Data for crystals that contain strontium: bulk modulus, elastic constant C33, shear modulus and maximum zone-centre phonon frequency without LO shift

Listed here are the bulk modulus, elastic constant C33, shear modulus and maximum zone-centre phonon frequency without LO shift of 15 crystals that contain strontium, each value calculated with MACE-MPA-0 in MACE 0.3.16.

```
crystal             bulk modulus (GPa)  C33 (GPa)  shear modulus (GPa)  max. phonon at Γ, no LO shift (cm⁻¹)
SrHf2PbO6 (P4/mmm)                 168        320                90.26                                 768.8
Sr2TaRuO6 (P4/mmm)                 159        227                65.83                                 656.8
Sr2AlBiO6 (P4/mmm)                 127        253                83.92                                 725.2
Sr2GePbO6 (P4/mmm)                 126        235                71.42                                 742.1
SrHfSi3O9 (P-6c2)                  103        195                52.21                                1057.7
SrCaO2 (P-3m1)                      94        248                47.76                                 491.6
SrAg4P2 (R-3m)                      65         91                19.84                                 209.4
Na2SrSnO4 (P-6m2)                   62        142                16.89                                 633.6
SrCeH6 (R-3m)                       58        149                50.24                                1171.4
BaSrZn2Ge2 (P-6m2)                  43         64                26.59                                 167.0
BaSrCa2Sb2O (I4mm)                  43         78                27.60                                 284.4
Sr8Sb4H2O (I4/mmm)                  38         89                27.09                                 926.5
SrMnSn2 (I4/mmm)                    34         38                15.13                                 171.4
SrMnPbBi (I4/mmm)                   30         42                15.42                                 151.7
SrPBr (I4mm)                        16         16                10.83                                 330.0
```

I find that a higher shear modulus usually goes with a higher maximum zone-centre phonon frequency without LO shift here. One deviation concerns Sr2TaRuO6 and Sr8Sb4H2O: with 65.83 GPa against 27.09 GPa, Sr2TaRuO6 has the higher shear modulus, yet its maximum zone-centre phonon frequency without LO shift, 656.8 cm⁻¹, is lower than the 926.5 cm⁻¹ of Sr8Sb4H2O. Compared with SrCeH6, Sr2AlBiO6 is also out of line. Its shear modulus is higher (83.92 GPa against 50.24 GPa), whereas its maximum zone-centre phonon frequency without LO shift is lower (725.2 cm⁻¹ against 1171.4 cm⁻¹). Separating out the 9 crystals that contain oxygen gives a mean maximum zone-centre phonon frequency without LO shift of 698.5 cm⁻¹ for them and 366.8 cm⁻¹ for the rest. The maximum zone-centre phonon frequency without LO shift ranges from 151.7 cm⁻¹ for SrMnPbBi to 1171.4 cm⁻¹ for SrCeH6.